## Table of computed band gap, ionisation energy and electron affinity for films with (110) faces

Below we give the band gap, ionisation energy and electron affinity for 9 films with (110) faces, as calculated with MS2 in GPAW 26.7.0. A preceding relaxation with PBE provides the crystal structures used here.

```
crystal	crystal structure	film	band gap (eV)	ionisation energy (eV)	electron affinity (eV)
PbTe(110)	rock salt	11.6 Å	0.40	4.73	4.3
Ga2SbP(110)	Pmn2_1	10.7 Å	1.08	5.03	4.0
GaAs(110)	zinc blende	12.2 Å	1.11	5.13	4.0
AlCuTe2(110)	I-42d	10.8 Å	1.07	5.17	4.1
GaP(110)	zinc blende	11.7 Å	1.41	5.60	4.2
KCl(110)	CsCl type	16.3 Å	4.83	5.77	0.9
AlP(110)	zinc blende	5.8 Å	0.66	5.79	5.1
ZnS(110)	zinc blende	9.6 Å	2.67	6.26	3.6
Cs2GeF6(110)	Fm-3m	13.0 Å	6.33	8.22	1.9
```

The largest electron affinity belongs to AlP(110) (5.1 eV) and the smallest electron affinity to KCl(110) (0.9 eV). A larger electron affinity mostly goes with a smaller band gap in this set. The trend does not hold for GaP(110) and Ga2SbP(110). Although the electron affinity of GaP(110) is larger (4.2 eV against 4.0 eV), its band gap is larger (1.41 eV against 1.08 eV). The 3 crystals that contain phosphorus have a mean electron affinity of 4.4 eV, and the remaining ones a mean electron affinity of 3.1 eV.